**Electron affinity, mean nearest-neighbour distance and band gap of films with (100) faces**

The table lists electron affinity, mean nearest-neighbour distance and band gap for 10 films with (100) faces. All values were calculated with LDA in Quantum ESPRESSO 7.5.

```
crystal            crystal structure                     film  electron affinity (eV)  mean nearest-neighbour distance (Å)  band gap (eV)
Pb5SeS4(100)                  I4/mmm                    8.3 Å                    3.73                                 2.73          1.019
PbClF(100)                    P4/nmm                    8.0 Å                    3.19                                 2.51          3.637
GaIn2As3(100)                  I-4m2                    4.2 Å                    4.12                                 2.48          1.092
GaAlP2(100)                    P-4m2                    5.8 Å                    5.37                                 2.32          0.327
Zn3Hg3Cl2F10(100)                  –  10 Å, Cl at the surface                    6.62                                 2.10          0.419
Sr2HfTiO6(100)                  I4/m                    8.3 Å                    3.41                                 2.02          3.052
Hf3Ti2O10(100)                     –   9 Å, Ti at the surface                    4.58                                 1.96          1.547
SrTiO3(100)                   I4/mcm                    5.4 Å                    2.59                                 1.94          3.251
TiO2(100)                       C2/m                    5.8 Å                    4.93                                 1.83          3.358
SiO2(100)                   P4_12_12                    7.4 Å                    2.52                                 1.61          5.625
```

The electron affinity of Zn3Hg3Cl2F10(100) is the largest here, at 6.62 eV. That of SiO2(100) is the smallest, at 2.52 eV. Crystals with a larger electron affinity tend to have a smaller band gap. One exception is TiO2(100). Its electron affinity is larger than that of Pb5SeS4(100), 4.93 eV against 3.73 eV. Yet its band gap is larger, 3.358 eV against 1.019 eV.